## Results for films with (10-11) faces that contain oxygen: surface energy and band gap

The following table covers 6 films with (10-11) faces that contain oxygen. It shows their calculated surface energy and band gap, obtained with r2SCAN+D3(BJ) in the unnamed code.

| crystal | crystal structure | film | surface energy (J/m²) | band gap (eV) |
|---|---|---|---|---|
| Zr3O2(10-11) | R-3c | 9.2 Å | 2.11 | 0.00 |
| GeO2(10-11) | P3_121 | 3.4 Å | 1.26 | 1.53 |
| GaInO3(10-11) | R-3 | 8.6 Å | 2.02 | 1.75 |
| ZnGeO3(10-11) | R-3 | 8.2 Å | 1.78 | 2.42 |
| LiNbO3(10-11) | R-3 | 17.3 Å | 1.08 | 4.15 |
| Al2O3(10-11) | R-3c | 7.9 Å | 2.68 | 4.63 |

We find no clear trend connecting surface energy and band gap for these crystals. Of all the crystals here, Al2O3(10-11) has the largest band gap, with 4.63 eV. The smallest band gap is found for Zr3O2(10-11), with 0.00 eV.